### Density and lattice parameter a across crystals of space group P4/nmm that contain bismuth

Below are calculated density and lattice parameter a for 15 crystals of space group P4/nmm that contain bismuth. Method: PBEsol, program: the unnamed code. The mean atomic mass column isn't a calculated result. It follows directly from the formula.

```json
[
  {"crystal": "CuBiTeO", "mean atomic mass (u)": 104.03, "density (g/cm³)": 9.082, "a (Å)": 3.997},
  {"crystal": "LaCrBiO", "mean atomic mass (u)": 103.97, "density (g/cm³)": 8.304, "a (Å)": 4.224},
  {"crystal": "LaBiTe2O", "mean atomic mass (u)": 123.82, "density (g/cm³)": 7.231, "a (Å)": 4.251},
  {"crystal": "Lu2BiN", "mean atomic mass (u)": 143.23, "density (g/cm³)": 11.215, "a (Å)": 4.402},
  {"crystal": "LiMnBi2", "mean atomic mass (u)": 119.96, "density (g/cm³)": 8.714, "a (Å)": 4.402},
  {"crystal": "LiCdBi", "mean atomic mass (u)": 109.44, "density (g/cm³)": 7.968, "a (Å)": 4.424},
  {"crystal": "In2BiN", "mean atomic mass (u)": 113.16, "density (g/cm³)": 8.737, "a (Å)": 4.438},
  {"crystal": "YInPt2Bi", "mean atomic mass (u)": 160.57, "density (g/cm³)": 11.653, "a (Å)": 4.513},
  {"crystal": "Bi", "mean atomic mass (u)": 208.98, "density (g/cm³)": 10.410, "a (Å)": 4.544},
  {"crystal": "Gd2BiN", "mean atomic mass (u)": 134.37, "density (g/cm³)": 9.580, "a (Å)": 4.556},
  {"crystal": "CaLiBi", "mean atomic mass (u)": 85.33, "density (g/cm³)": 5.497, "a (Å)": 4.562},
  {"crystal": "MgAuBi", "mean atomic mass (u)": 143.42, "density (g/cm³)": 10.123, "a (Å)": 4.710},
  {"crystal": "La2BiN", "mean atomic mass (u)": 125.20, "density (g/cm³)": 7.760, "a (Å)": 4.771},
  {"crystal": "Lu2BiAs", "mean atomic mass (u)": 158.46, "density (g/cm³)": 9.201, "a (Å)": 4.819},
  {"crystal": "InBi", "mean atomic mass (u)": 161.90, "density (g/cm³)": 9.210, "a (Å)": 4.896}
]
```

On the whole, density goes up with mean atomic mass: where the mean atomic mass is higher, the density tends to be higher too. La2BiN and CuBiTeO go against this. La2BiN has the higher mean atomic mass of the two (125.20 u against 104.03 u), yet its density is lower: 7.760 g/cm³ against 9.082 g/cm³.

The atoms of La2BiN take up more room than those of CuBiTeO (26.790 Å³ against 19.020 Å³ per atom). That alone makes La2BiN the less dense crystal, even though its atoms are heavier, because density is mean atomic mass over volume per atom. Splitting the table: 3 crystals contain lithium, and their mean density is 7.393 g/cm³, against 9.376 g/cm³ for the remaining ones.